Below are calculated values for 12 crystals of space group P6_3/mmc. The table gives the densities of states near the Fermi level, computed with LDA in Elk 10.4.9. These calculations start from structures relaxed with a different method, PBEsol. Unlike the other columns, the mean atomic mass was not calculated. It is taken from the formula.

| crystal | DOS within 0.2 eV of the Fermi level (states/eV per atom) | mean atomic mass (u) |
|---|---|---|
| GaAuO2 | 0.09 | 74.7 |
| Li2Pt | 0.15 | 69.7 |
| GaMo2C | 0.56 | 68.4 |
| Cu3Sn | 0.25 | 77.3 |
| Ag | 0.27 | 107.9 |
| Al | 0.40 | 27.0 |
| Pt2Sn3 | 0.34 | 149.3 |
| ZrAs | 0.31 | 83.1 |
| CaHgAs | 0.40 | 105.2 |
| Pt2Bi3 | 0.48 | 203.4 |
| Nb2PC | 0.32 | 57.2 |
| Nb2SnC | 0.43 | 79.1 |

The density of states near the Fermi level is highest for GaMo2C (0.56 states/eV per atom) and lowest for GaAuO2 (0.09 states/eV per atom). Across these crystals, the density of states near the Fermi level says little about the mean atomic mass. The 3 crystals that contain carbon have a mean density of states near the Fermi level of 0.44 states/eV per atom. The others have a mean of 0.30 states/eV per atom.